Table: lattice parameter a and formation energy for crystals of space group P-31m

Below are 8 crystals of space group P-31m with their lattice parameter a and formation energy, each calculated in SIESTA using vdW-DF-C09.

| crystal | a (Å) | formation energy (eV/atom) |
|---|---|---|
| MgCd2Cl6 | 6.5036 | -1.648 |
| Mg2CdCl6 | 6.3994 | -1.923 |
| Tl2MoO6 | 5.4870 | -1.248 |
| In2MoO6 | 5.3037 | -1.794 |
| CaIr2O6 | 5.2670 | -1.501 |
| CaRh2O6 | 5.1999 | -1.438 |
| CaCo2O6 | 4.8353 | -1.565 |
| Al2MoO6 | 4.7931 | -2.716 |

In this set, formation energies do not follow lattice parameters a in any clear way. Replacing one element by the next one down its group raises the lattice parameter a each time: CaCo2O6 4.8353 Å, CaRh2O6 5.1999 Å, CaIr2O6 5.2670 Å.